### Crystals of three elements: volume per atom, formation energy and density

We calculate the volume per atom, formation energy and density of 13 crystals of three elements with PBE+D3(BJ), running VASP, and collect the results in this table. The calculations do not produce the mean atomic mass. We compute it from the formula.

| crystal | volume per atom (Å³) | formation energy (eV/atom) | density (g/cm³) | mean atomic mass (u) |
|---|---|---|---|---|
| Mo8TeSe3 (P3m1) | 16.756 | 0.223 | 9.35 | 94.3 |
| AlB5P6 (Amm2) | 16.295 | 0.154 | 2.27 | 22.2 |
| AlPTe4 (I222) | 30.436 | 0.030 | 5.17 | 94.7 |
| GaGeTe (R-3m) | 27.581 | -0.207 | 5.42 | 90.0 |
| LiAg2Sb (Heusler) | 18.192 | -0.231 | 7.86 | 86.1 |
| Bi6TeSe5 (P3m1) | 29.842 | -0.310 | 8.24 | 148.0 |
| PdTeSe (P3m1) | 21.404 | -0.334 | 8.09 | 104.3 |
| VMo3S8 (P-6m2) | 17.063 | -1.003 | 4.83 | 49.6 |
| ZrTiSe4 (P-6m2) | 22.782 | -1.072 | 5.53 | 75.8 |
| AlB5N6 (P-62m) | 9.498 | -1.089 | 2.40 | 13.8 |
| ScB7N8 (Cm) | 9.409 | -1.117 | 2.57 | 14.5 |
| HfSeS (Cm) | 22.989 | -1.514 | 6.97 | 96.5 |
| Mg2ZnCl6 (C2/m) | 21.778 | -1.724 | 2.77 | 36.3 |

At 30.436 Å³, the volume per atom of AlPTe4 is the largest in the table. ScB7N8 sits at the other end with 9.409 Å³. The mean atomic mass and the volume per atom tend to rise together: a higher mean atomic mass usually comes with a larger volume per atom. Mo8TeSe3 breaks the pattern relative to Mg2ZnCl6. Its mean atomic mass is higher (94.3 u against 36.3 u), while its volume per atom is smaller (16.756 Å³ against 21.778 Å³). Mo8TeSe3 and AlPTe4 have nearly the same mean atomic mass (94.3 u and 94.7 u) but clearly different volumes per atom (16.756 Å³ and 30.436 Å³).